**Computed net spin moments per atom for crystals that contain nitrogen**

For 9 crystals that contain nitrogen, the net spin moments per atom were calculated with HSEsol using the unnamed plane-wave code, and the results are collected below. The geometries come from a prior relaxation with PBEsol. Mean atomic masses follow directly from the formulas and are not calculation results.

| crystal | mean atomic mass (u) | net moment per atom (μB) |
|---|---|---|
| MnMoN2 (P-6m2) | 44.73 | 0.00 |
| CrMo3N4 (P-3m1) | 49.48 | 0.00 |
| ZrHfV2N4 (P4/mmm) | 53.45 | 0.52 |
| NbRu2N3 (I4/mmm) | 56.18 | 0.16 |
| HoY3N4 (Pm-3m) | 60.96 | 0.50 |
| Hf3Nb2Cr3N8 (Pm) | 61.83 | 0.44 |
| GdYN2 (P-6m2) | 68.54 | 1.75 |
| ZrRuN (P4/nmm) | 68.77 | 0.26 |
| Ho3YN4 (Pm-3m) | 79.97 | 1.50 |

The mean atomic mass of GdYN2 (68.54 u) is close to that of ZrRuN (68.77 u), yet their net spin moment per atom values differ clearly (1.75 μB and 0.26 μB). In most cases, the higher the mean atomic mass, the larger the net spin moment per atom. Exceptions exist. One is ZrRuN, whose mean atomic mass of 68.77 u is higher than the 53.45 u of ZrHfV2N4, while its net spin moment per atom of 0.26 μB is smaller than the 0.52 μB of ZrHfV2N4. For the 3 crystals that contain yttrium, the mean net spin moment per atom comes to 1.25 μB. The other crystals average 0.23 μB.